We calculated the outward shift of the neighbours and maximum gap near the Fermi level for 13 point defects in crystals that contain tin, using PBE in CP2K 2026.2, and collected the results in the table that follows.

```
crystal     crystal structure                                                    defect  mean outward shift of neighbours (Å)  max. gap near the Fermi level (eV)
Hf3SnO8                 P-43m                 O vacancy (3-fold site), cell of 23 atoms                                  0.08                                 2.4
PtSnSeS3                 Ima2                        S-on-Pt antisite, cell of 24 atoms                                  0.08                                 0.6
HfSiSn2O8                Cmm2                 O vacancy (site 1 of 4), cell of 23 atoms                                 -0.10                                 1.6
Sc4SnO8                  C2/m       O vacancy (next to 2 Sc and 1 Sn), cell of 25 atoms                                  0.00                                 2.3
Si5Ge4Sn3                P3m1         Ge-on-Sn antisite (site 3 of 3), cell of 36 atoms                                 -0.14                                 0.2
GeSnO4                 Pmn2_1                       Sn-on-Ge antisite, cell of 24 atoms                                  0.11                                 0.6
SnSiO4                 C222_1                       Si-on-Sn antisite, cell of 24 atoms                                 -0.33                                 3.2
Si3Ge4Sn                 Pmm2               Ge vacancy (next to 4 Si), cell of 31 atoms                                 -0.16                                 0.2
SiGeSn2O8                Immm                       Si-on-Sn antisite, cell of 24 atoms                                 -0.17                                 0.6
SnSb2Te2S2                  –  S-on-Te antisite (next to 3 Sb), sheet, cell of 28 atoms                                 -0.04                                 0.4
CdSnF6                    R-3                       Sn-on-Cd antisite, cell of 32 atoms                                  0.11                                 2.4
Hf2SiSnO8               I-4m2         Sn-on-Hf antisite (8-fold site), cell of 24 atoms                                  0.03                                 2.3
Si2Ge3SnN8               Imm2                       Sn-on-Si antisite, cell of 28 atoms                                  0.18                                 1.7
```

If you try to line up the maximum gaps near the Fermi level against the outward shifts of the neighbours, no clear pattern comes out for these crystals.